Calculated formation energy and volume per atom of crystals of space group P1

For 10 crystals of space group P1, we worked out the formation energy and volume per atom. The method was MACE-MPA-0, and the program was MACE 0.3.16. The table shows the values. The column with the mean atomic mass needs no calculation. The formula is enough to find it.

| crystal | mean atomic mass (u) | formation energy (eV/atom) | volume per atom (Å³) |
|---|---|---|---|
| SiGe3Sn4N8 | 52.1 | −0.090 | 16.52 |
| Ga2Ag2SeS3 | 66.3 | −0.363 | 23.57 |
| Al2Ga4As5P | 61.5 | −0.413 | 23.19 |
| HfSn3Se8 | 97.2 | −0.442 | 25.54 |
| Zn3Be3Te4Se2 | 74.3 | −0.494 | 24.17 |
| SiGe3N4O2 | 33.4 | −0.912 | 13.71 |
| ScAlGa2In4O12 | 43.1 | −2.132 | 12.63 |
| Si2GeSnO8 | 31.3 | −2.305 | 17.70 |
| AlInP6O18 | 23.7 | −2.388 | 13.07 |
| ZnBe10CdO12 | 19.2 | −2.499 | 8.18 |

In most cases, a higher formation energy goes with a higher mean atomic mass. There may be exceptions. SiGe3Sn4N8 and HfSn3Se8 go against this trend. The formation energy of SiGe3Sn4N8 is higher (−0.090 eV/atom against −0.442 eV/atom). But its mean atomic mass is lower (52.1 u against 97.2 u). Of all the crystals, SiGe3Sn4N8 has the highest formation energy (−0.090 eV/atom). ZnBe10CdO12 has the lowest formation energy (−2.499 eV/atom). We split the table into two groups. The 5 crystals that contain oxygen have a mean formation energy of −2.047 eV/atom. The others average −0.360 eV/atom.